# Crystals of space group Pm: computed band gaps

Using VASP with SCAN, the band gaps were calculated for 10 crystals of space group Pm, and the table below gives the values. The crystal structures had been relaxed beforehand with PBEsol. As for the mean atomic mass, it follows from the formula rather than from the calculations.

```json
[
  {"crystal": "Si5GeN8", "band gap (eV)": 4.619, "mean atomic mass (u)": 23.2},
  {"crystal": "Si2Ge3SnN8", "band gap (eV)": 2.606, "mean atomic mass (u)": 36.1},
  {"crystal": "Al2Ga2As3P", "band gap (eV)": 1.518, "mean atomic mass (u)": 56.1},
  {"crystal": "AlGa5As3P3", "band gap (eV)": 1.460, "mean atomic mass (u)": 57.8},
  {"crystal": "MgZn2CdO4", "band gap (eV)": 1.189, "mean atomic mass (u)": 41.4},
  {"crystal": "Ni3PdSn4", "band gap (eV)": 0.000, "mean atomic mass (u)": 94.7},
  {"crystal": "Fe2NiPtB4", "band gap (eV)": 0.000, "mean atomic mass (u)": 51.1},
  {"crystal": "AlGa5As3P2N", "band gap (eV)": 0.000, "mean atomic mass (u)": 56.4},
  {"crystal": "AlGa3InSb5", "band gap (eV)": 0.000, "mean atomic mass (u)": 96.0},
  {"crystal": "CoRu3Si2Ge2", "band gap (eV)": 0.000, "mean atomic mass (u)": 70.4}
]
```

In most cases, a crystal with a larger band gap has a lower mean atomic mass. Against this trend, AlGa5As3P3 has a larger band gap than Fe2NiPtB4 (1.460 eV and 0.000 eV), but a mean atomic mass that is higher, 57.8 u as opposed to 51.1 u.